# Progress table: volume per atom and density of crystals of space group Cm

I have now computed volume per atom and density for 10 crystals of space group Cm with LDA, running CP2K 2026.2, and the results are collected in the following table. Unlike the other columns, the mean atomic mass needs no calculation beyond the formula.

```
crystal,volume per atom (Å³),mean atomic mass (u),density (g/cm³)
GaAlSb2,28.1,85.06,5.0
Sc3AsTe5Se,24.1,92.68,6.4
AlGaIn2SbAs3,26.3,84.11,5.3
Si7Ge,19.8,33.65,2.8
MgCd3Te4,33.5,108.99,5.4
Al5GaP4N2,16.2,29.71,3.0
In5BP6,22.0,64.23,4.8
GaInAs2,24.8,83.60,5.6
Mg2SeS,24.1,39.91,2.7
InCuI3Br,30.5,106.50,5.8
```

I find the highest density for Sc3AsTe5Se, at 6.4 g/cm³, and the lowest density for Mg2SeS, at 2.7 g/cm³. As far as I can see, the density tends to follow the mean atomic mass: where the mean atomic mass is higher, the density is usually higher too. The trend fails for GaAlSb2 and GaInAs2. GaAlSb2 leads in mean atomic mass, 85.06 u to 83.60 u, and yet its density of 5.0 g/cm³ is lower than the 5.6 g/cm³ of GaInAs2. The volume per atom explains why GaAlSb2 is less dense than GaInAs2 even with heavier atoms. For GaAlSb2 it is 28.1 Å³, for GaInAs2 only 24.8 Å³. Density is the mean atomic mass divided by this volume, so the larger volume of GaAlSb2 decides the comparison. For the 3 entries that contain arsenic, I get a mean density of 5.8 g/cm³. The other crystals give a mean of 4.2 g/cm³.